# Point defects in crystals that contain tin: computed distance to the site's neighbours, density of states near the Fermi level and change in volume per atom

For 9 point defects in crystals that contain tin, distance to the site's neighbours, density of states near the Fermi level and change in volume per atom were calculated with optB88-vdW in CP2K. The table sums up what came out.

```
crystal,crystal structure,defect,mean distance to neighbours (Å),DOS within 0.4 eV of the Fermi level (states/eV per atom),change in volume (%)
ReSnS4,P-6m2,"I-doped, cell of 24 atoms",2.881,0.481,3.77
NbSnSe2S2,P3m1,"Ta-doped, cell of 24 atoms",2.578,0.388,-0.01
PtSnSe4,P-3m1,"W-doped, cell of 24 atoms",2.560,0.342,-2.54
SiGeSn2,Pmm2,"25% As, +0.5% biaxial strain in the (001) plane",2.660,0.320,-1.43
TiPt2SnSe8,P3m1,"Al-doped, cell of 48 atoms",2.602,0.318,-2.24
ZrSnSe2S2,P2/m,12.5% P,2.646,0.239,-0.24
Sn,diamond,"B-doped, cell of 32 atoms",2.379,0.139,-4.46
Ge3Sn,P6_3mc,12.5% Al,2.505,0.129,-1.59
Si2GeSn,P3m1,"Bi-doped, cell of 32 atoms",2.784,0.124,1.20
```

Sorting by change in volume per atom mostly sorts by distance to the site's neighbours as well: crystals with a larger change in volume per atom generally show a larger distance to the site's neighbours. Compare Ta-doped NbSnSe2S2 with SiGeSn2 with 25% As: Ta-doped NbSnSe2S2 has the larger change in volume per atom, −0.01 % against −1.43 %, and still its distance to the site's neighbours is smaller, 2.578 Å against 2.660 Å. Of all the crystals listed, I-doped ReSnS4 has the largest distance to the site's neighbours (2.881 Å) and B-doped Sn the smallest (2.379 Å).